In VASP, with HSE06, the minimum direct gaps were calculated for 7 crystals of three elements, and the table reports the results. All calculations start from structures previously relaxed with PBEsol. From the formula alone follows the mean atomic mass, which is therefore not a calculated quantity.

\begin{tabular}{lrr}
\hline
crystal & mean atomic mass (u) & minimum direct gap (eV) \\
\hline
VGaC2 (P6\_3mc) & 36.17 & 1.673 \\
NaCdSb (Pnma) & 85.72 & 0.756 \\
ScTaO4 (Pnc2) & 48.32 & 5.188 \\
AlIn5P6 (P-4m2) & 65.58 & 1.841 \\
GaBP2 (P-4m2) & 35.62 & 1.421 \\
LuAlO3 (R3m) & 49.99 & 5.602 \\
AlBN2 (R-3m) & 16.45 & 4.704 \\
\hline
\end{tabular}

The largest minimum direct gap in the table belongs to LuAlO3 (5.602 eV), the smallest to NaCdSb (0.756 eV). For these crystals, knowing the minimum direct gap says little about the mean atomic mass. Of the entries, 3 contain aluminium, and their mean minimum direct gap is 4.049 eV, compared with 2.260 eV for the remaining crystals.